The table below lists ionisation energy and minimum direct gap for 7 sheets that contain tellurium, calculated with LAK in VASP. Structural relaxation had been carried out earlier with PBE+D3(BJ), not with the method of these calculations.

| crystal | form | ionisation energy (eV) | minimum direct gap (eV) |
|---|---|---|---|
| InTe | single layer | 5.675 | 2.3 |
| Ga2TeSe | 2 layers | 5.631 | 1.8 |
| Sc2Te3 | 2 layers | 5.415 | 1.4 |
| Bi2TeSe2 | parallel, Se over Bi | 5.792 | 1.4 |
| BiSb3Te6 | single layer | 4.972 | 1.0 |
| Bi2Te2Se | 3 layers | 4.946 | 0.7 |
| Sb2Te3 | 3 layers | 4.341 | 0.2 |

The data show that a larger minimum direct gap is usually found alongside a higher ionisation energy. An exception is found in Bi2TeSe2 and Ga2TeSe: the ionisation energy of Bi2TeSe2 is higher (5.792 eV against 5.631 eV), but its minimum direct gap of 1.4 eV is smaller than the 1.8 eV of Ga2TeSe. The highest ionisation energy in the table is that of Bi2TeSe2, at 5.792 eV, and the lowest is that of Sb2Te3, at 4.341 eV.